# Calculated minimum direct gap and electron affinity for films that contain aluminium

Here we collect 17 films that contain aluminium. For each, the minimum direct gap and electron affinity were calculated with r2SCAN, using the unnamed code.

```
crystal             crystal structure    film  minimum direct gap (eV)  electron affinity (eV)
TaAlO4(010)                      Pbcn   5.6 Å                    5.118                     2.8
Al2O3(001)                       C2/m  16.5 Å                    3.677                     3.2
ScAl2InO6(001)                 P2_1/c   5.1 Å                    2.888                     3.7
SrAlGaSe4(100)                 P4/nbm  11.5 Å                    2.638                     3.7
AlGa4As5(11-20)                   R3m   4.0 Å                    2.165                     3.6
Mg2AlAgS4(100)                  I-42m   5.7 Å                    2.128                     4.3
Al6SbAs3P2(010)                    Cm  18.2 Å                    1.765                     3.7
AlGa2As3(100)                    Imm2  10.0 Å                    1.601                     4.2
AlGa2In3P6(100)                    C2  18.0 Å                    1.547                     4.0
Al5SbAs3P(11-20)                  R3m   8.1 Å                    1.525                     4.1
ScAlN2(110)                    P4/mmm  17.2 Å                    1.469                     2.3
AlAgHg2S4(100)                  I-42m  14.4 Å                    1.427                     5.2
AlGaInAs3(10-10)               P6_3mc  10.6 Å                    1.169                     3.9
Al3SbAs2(11-20)                  P3m1  10.3 Å                    1.151                     4.4
AlGa3InP5(11-20)                  R3m   5.9 Å                    0.898                     4.9
Al2Ga2InSb5(11-20)                R3m   6.6 Å                    0.568                     4.6
Al4SbAsP2(11-20)                  R3m   6.1 Å                    0.356                     5.0
```

Among these crystals, TaAlO4(010) has the largest minimum direct gap, at 5.118 eV, and Al4SbAsP2(11-20) the smallest minimum direct gap, at 0.356 eV. There is a general tendency for the minimum direct gap to be smaller in crystals whose electron affinity is larger. An exception appears with ScAl2InO6(001) and ScAlN2(110). The minimum direct gap of ScAl2InO6(001) is larger (2.888 eV, against 1.469 eV for ScAlN2(110)), even though ScAl2InO6(001) has the larger electron affinity (3.7 eV, against 2.3 eV). The mean minimum direct gap is 3.894 eV among the 3 crystals that contain oxygen and 1.458 eV among the rest.